### Computed substitution energy and maximum gap near the Fermi level for zirconium-doped crystals

The table lists 11 zirconium-doped crystals. For each crystal it gives the substitution energy and maximum gap near the Fermi level. All values were calculated with PBEsol in GPAW 26.7.0.

```
crystal  crystal structure                                                              defect  substitution energy (eV)  max. gap near the Fermi level (eV)
NbCuO3                R-3c                                          Zr-doped, cell of 40 atoms                      -1.4                                 0.6
TiSiC2                 R3m  Zr-doped, −1% biaxial strain in the (0001) plane, cell of 64 atoms                       0.5                                 1.1
AsI3                     –                                   Zr-doped, sheet, cell of 32 atoms                      -2.6                                 2.0
In2O3                 R-3c                                          Zr-doped, cell of 30 atoms                      -4.3                                 1.2
ScBiO3                 R3c                                          Zr-doped, cell of 30 atoms                       1.3                                 2.9
Ge3N4                Fd-3m                                          Zr-doped, cell of 28 atoms                      -1.8                                 1.3
SnSe2                    –                                   Zr-doped, sheet, cell of 36 atoms                      -2.3                                 0.5
Ta2O5                 Pbam                                          Zr-doped, cell of 28 atoms                       0.8                                 3.0
TiSi2C3               P3m1                                          Zr-doped, cell of 48 atoms                       0.6                                 1.0
TiNiSn        half-Heusler                                          Zr-doped, cell of 24 atoms                      -0.3                                 0.5
LuNiSb        half-Heusler                                          Zr-doped, cell of 24 atoms                       0.4                                 0.3
```

The maximum gap near the Fermi level ranges from 0.3 eV to 3.0 eV. The low end is Zr-doped LuNiSb. The high end is Zr-doped Ta2O5. Knowing the maximum gap near the Fermi level does not help to predict the substitution energy for these crystals. Split the table by whether the crystals contain oxygen. The 4 that do have a mean maximum gap near the Fermi level of 1.9 eV. The rest have 1.0 eV.

All defects here carry no charge. The energies refer to exchange of atoms with the pure elements.